Using VASP and RPBE, I worked out the densities of states near the Fermi level of 7 crystals of space group P-6m2. The results are gathered in the table. All structures were first relaxed with PBEsol, and the calculations start from those. The mean atomic mass is not a result of the calculations. I read it off the formula.

| crystal | DOS within 0.2 eV of the Fermi level (states/eV per atom) | mean atomic mass (u) |
|---|---|---|
| TaAl6W | 0.62 | 65.8 |
| TiTaAl6 | 0.60 | 48.8 |
| NiPd2RuGe2 | 0.55 | 86.3 |
| Li7Mg | 0.49 | 9.1 |
| TaNbAl6 | 0.47 | 54.5 |
| MgAg7 | 0.31 | 97.4 |
| Y2AlP3 | 0.19 | 49.6 |

The density of states near the Fermi level tells me little about the mean atomic mass here. The two do not seem to be related in any clear way. The highest density of states near the Fermi level in the table belongs to TaAl6W, at 0.62 states/eV per atom, and the lowest to Y2AlP3, at 0.19 states/eV per atom.